Table of density of states near the Fermi level and maximum atomic spin moment: platinum-doped crystals

We calculated density of states near the Fermi level and maximum atomic spin moment for 7 platinum-doped crystals with r2SCAN, running the unnamed code. The values follow. The crystal structures were relaxed beforehand with PBEsol.

```
crystal	crystal structure	defect	DOS within 0.4 eV of the Fermi level (states/eV per atom)	max. spin moment of an atom (μB)
LaNi5	P6/mmm	Pt-doped, cell of 36 atoms	0.81	0.516
Co	hcp	Pt-doped, cell of 36 atoms	0.80	1.860
CoNi4Ru3	P2/m	Pt-doped, cell of 32 atoms	1.14	2.116
FeCoNi	I4mm	Pt-doped, cell of 27 atoms	0.78	2.928
FeNi	P4/mmm	Pt-doped, cell of 32 atoms	0.56	2.965
Sr2TiFeO6	P4/mmm	Pt-doped, cell of 40 atoms	0.09	3.230
MnNi	CsCl type	Pt-doped, cell of 32 atoms	0.52	3.709
```

A higher density of states near the Fermi level tends to go with a smaller maximum atomic spin moment, with some exceptions. An exception is Pt-doped CoNi4Ru3. Its density of states near the Fermi level, 1.14 states/eV per atom, is higher than that of Pt-doped LaNi5, 0.81 states/eV per atom, but its maximum atomic spin moment, 2.116 μB, is larger than the 0.516 μB of Pt-doped LaNi5. Pt-doped CoNi4Ru3 has the highest density of states near the Fermi level in the table, 1.14 states/eV per atom. The lowest belongs to Pt-doped Sr2TiFeO6, with 0.09 states/eV per atom.